Calculated mean nearest-neighbour distance, maximum zone-centre phonon frequency without LO shift and minimum optical phonon frequency of crystals that contain zinc

Below are the mean nearest-neighbour distance, maximum zone-centre phonon frequency without LO shift and minimum optical phonon frequency of 9 crystals that contain zinc. All values come from PBE calculations run in GPAW.

| crystal | mean nearest-neighbour distance (Å) | max. phonon at Γ, no LO shift (cm⁻¹) | min. optical phonon at Γ (cm⁻¹) |
|---|---|---|---|
| ZnGeO3 (R-3) | 1.9281 | 662.92 | 119 |
| LiZnN (half-Heusler) | 2.1371 | 463.17 | 321 |
| ZnCuO2 (P4/mmm) | 2.1448 | 435.44 | 130 |
| Zn4TeSeS2 (Cm) | 2.4116 | 294.55 | 52 |
| ZnHgSe2 (P6_3mc) | 2.5446 | 215.53 | 22 |
| Zn2CoAg (P4/mmm) | 2.5729 | 228.17 | 90 |
| MgZnBr4 (Cmmm) | 2.5999 | 286.74 | -52 |
| MnZn2Cu (P4/mmm) | 2.6232 | 236.45 | 126 |
| ZnCd3Te4 (P-43m) | 2.7528 | 154.42 | 36 |

At 2.7528 Å, the mean nearest-neighbour distance of ZnCd3Te4 is the largest in the set, while ZnGeO3 comes lowest with 1.9281 Å. Crystals with a higher maximum zone-centre phonon frequency without LO shift mostly have a smaller mean nearest-neighbour distance, though not in every case. For MgZnBr4 and ZnHgSe2, things go the other way: MgZnBr4 leads in maximum zone-centre phonon frequency without LO shift with 286.74 cm⁻¹ against 215.53 cm⁻¹, but its mean nearest-neighbour distance is larger, at 2.5999 Å compared with 2.5446 Å. Where the phonon table shows a negative frequency, the frequency is in fact imaginary. This indicates that the structure is not stable in its present form.